# Net spin moment per atom and mean nearest-neighbour distance for a set of films that contain oxygen

We calculated net spin moment per atom and mean nearest-neighbour distance for 9 films that contain oxygen with PBEsol. Quantum ESPRESSO 7.5 was used for all runs. The results are listed below.

| crystal | crystal structure | film | net moment per atom (μB) | mean nearest-neighbour distance (Å) |
|---|---|---|---|---|
| Li2VMoO4(010) | C2/m | 6.9 Å | 0.05 | 1.951 |
| Sr2VO4(001) | I4/mmm | 12.6 Å | 0.10 | 2.096 |
| HfVO4(010) | – | 13 Å, O at the surface | 0.17 | 1.922 |
| MgNiO2(11-20) | R-3m | 7.4 Å | 0.39 | 1.999 |
| TiNiO3(0001) | R-3 | 9.0 Å | 0.40 | 1.840 |
| NbCrO4(100) | I-4m2 | 7.7 Å | 0.50 | 1.895 |
| Ca3MnO4(010) | C2/m | 6.6 Å | 0.62 | 2.108 |
| LiMnPO4(100) | I-4 | 12.1 Å | 0.71 | 1.664 |
| Ba2Mn2Se2OF2(100) | I4/mmm | 6.4 Å | 0.92 | 2.363 |

Of all crystals listed, Ba2Mn2Se2OF2(100) has the largest net spin moment per atom (0.92 μB) and Li2VMoO4(010) the smallest (0.05 μB). The mean nearest-neighbour distance does not follow the net spin moment per atom in any clear way in these data. Averaged over the 3 crystals that contain vanadium, the net spin moment per atom is 0.11 μB. Over the remaining crystals it is 0.59 μB.